Below you will find gap between filled and empty levels and defect formation energy of 8 point defects in crystals that contain gallium. The numbers come from PBE+D3(BJ) calculations run in VASP 6.6.1.

```
crystal,crystal structure,defect,gap between filled and empty levels (eV),defect formation energy (eV)
Ga3InTeSe3,P3m1,"Ga-on-In antisite, −0.75% biaxial strain in the (0001) plane, cell of 32 atoms",0.50,-0.232
Ga2In2Se3S,P3m1,"Ga-on-In antisite (next to 1 Ga and 3 S), cell of 32 atoms",0.59,-0.199
Ga2In2TeSe3,Cm,"In-on-Ga antisite (next to 1 Ga and 3 Se), +1% biaxial strain in the (100) plane, cell of 32 atoms",0.20,-0.009
Ga4TeSe3,P3m1,"Te-on-Se antisite (site 3 of 3), cell of 32 atoms",0.51,0.544
Ga2TeSe,P3m1,"Ga vacancy (site 4 of 8), cell of 47 atoms",0.00,1.552
Ga4TeSeS2,P3m1,"H interstitial, cell of 33 atoms",0.00,1.706
GaSe,R3m,"Ga vacancy (site 1 of 2), −1% biaxial strain in the (0001) plane, cell of 27 atoms",0.00,2.555
Ga4TeSe2S,P3m1,"Se vacancy (site 1 of 2), cell of 31 atoms",0.00,2.957
```

Sorting by gap between filled and empty levels mostly sorts by defect formation energy in reverse: crystals with a larger gap between filled and empty levels generally show a lower defect formation energy. The trend breaks for the Ga-on-In antisite in Ga2In2Se3S and the Ga-on-In antisite in Ga3InTeSe3. With 0.59 eV against 0.50 eV, the gap between filled and empty levels of the Ga-on-In antisite in Ga2In2Se3S is larger, while its defect formation energy of −0.199 eV is higher than the −0.232 eV of the Ga-on-In antisite in Ga3InTeSe3.